**Calculated values of substitution energy and distance to the site's neighbours for arsenic-doped crystals that contain tellurium**

We calculated the substitution energy and distance to the site's neighbours of 14 arsenic-doped crystals that contain tellurium with PBE+D3(BJ) in the unnamed code. The table reports the results.

\begin{tabular}{lrrrr}
\hline
crystal & crystal structure & defect & substitution energy (eV) & mean distance to neighbours (Å) \\
\hline
MnBi2Te2Se2 & Cm & As-doped, cell of 28 atoms & 0.959 & 2.8224 \\
BiSb3Te6 & P1 & As-doped, cell of 30 atoms & 0.717 & 2.9936 \\
W2Mo2Te5Se3 & Pm & As-doped, cell of 24 atoms & 0.445 & 2.5522 \\
GaTlTeSe & P-6m2 & As-doped, cell of 32 atoms & 0.770 & 2.4621 \\
Ti4Te3Se3S2 & P3m1 & As-doped, cell of 36 atoms & 1.063 & 2.7037 \\
BiSbTe2Se & R3m & As-doped, cell of 35 atoms & 1.211 & 2.9634 \\
InSb3Te6 & R3m & As-doped, cell of 40 atoms & 0.530 & 2.7734 \\
NaAlTe2 & Amm2 & As-doped, cell of 36 atoms & 0.490 & 2.5919 \\
WTe2 & Pmn2\_1 & As-doped, cell of 24 atoms & 0.312 & 2.5610 \\
Pt2TeSe2S & P3m1 & As-doped, cell of 24 atoms & 0.128 & 2.5354 \\
W2Te3Se & Pm & As-doped, cell of 24 atoms & 0.603 & 2.6110 \\
Pt4TeSe6S & P3m1 & As-doped, cell of 48 atoms & 0.157 & 2.5222 \\
Bi2Sb4Te9 & Cm & As-doped, cell of 30 atoms & 0.780 & 2.9840 \\
W3MoTe8 & Pm & As-doped, cell of 24 atoms & 0.387 & 2.6018 \\
\hline
\end{tabular}

Of all crystals in the table, As-doped BiSb3Te6 has the largest distance to the site's neighbours, at 2.9936 Å. The smallest distance to the site's neighbours belongs to As-doped GaTlTeSe, at 2.4621 Å. As a rule, a higher substitution energy goes with a larger distance to the site's neighbours, though the rule need not hold for every pair. The tendency does not hold for As-doped GaTlTeSe and As-doped W3MoTe8. Although the substitution energy is higher for As-doped GaTlTeSe, at 0.770 eV compared with 0.387 eV, its distance to the site's neighbours of 2.4621 Å is smaller than the 2.6018 Å of As-doped W3MoTe8. The 4 crystals that contain bismuth have a mean distance to the site's neighbours of 2.9409 Å. The others average 2.5915 Å. As-doped GaTlTeSe and As-doped Bi2Sb4Te9 match closely in substitution energy, at 0.770 eV and 0.780 eV respectively. Their distances to the site's neighbours, 2.4621 Å and 2.9840 Å, do not. The defects are taken as neutral. Any atom added or removed is exchanged with its pure element.